## Minimum direct gap, electron affinity and ionisation energy of films with (100) faces that contain oxygen

The following table contains minimum direct gap, electron affinity and ionisation energy for 8 films with (100) faces that contain oxygen. The values were calculated with GPAW 26.7.0 at the revPBE level. The calculations were performed on structures previously relaxed at the PBEsol level.

```
crystal          crystal structure                   film  minimum direct gap (eV)  electron affinity (eV)  ionisation energy (eV)
HfO2(100)                        –  7 Å, O at the surface                      3.7                    2.08                   5.713
Ga2O3(100)                    C2/m                  6.0 Å                      2.4                    4.57                   6.912
TiO2(100)                 P4_2/mnm                  9.2 Å                      2.4                    5.16                   7.533
BaSrTiO4(100)                 I4mm                  9.8 Å                      2.1                    1.79                   3.556
LaBiSe2O(100)               P4/nmm                  8.2 Å                      0.8                    4.02                   4.836
ZrTiO4(100)                   C2/m                 12.1 Å                      3.1                    4.25                   7.243
SiO2(100)                   rutile                 18.9 Å                      4.7                    3.51                   8.199
Li3Al2GaO6(100)               C2/m                  4.3 Å                      2.3                    2.04                   4.376
```

Where the minimum direct gap is larger, the ionisation energy is, as a rule, higher too. An exception is formed by HfO2(100) and TiO2(100): the minimum direct gap of HfO2(100) (3.7 eV) is larger than that of TiO2(100) (2.4 eV), yet its ionisation energy (5.713 eV) is lower than that of TiO2(100) (7.533 eV).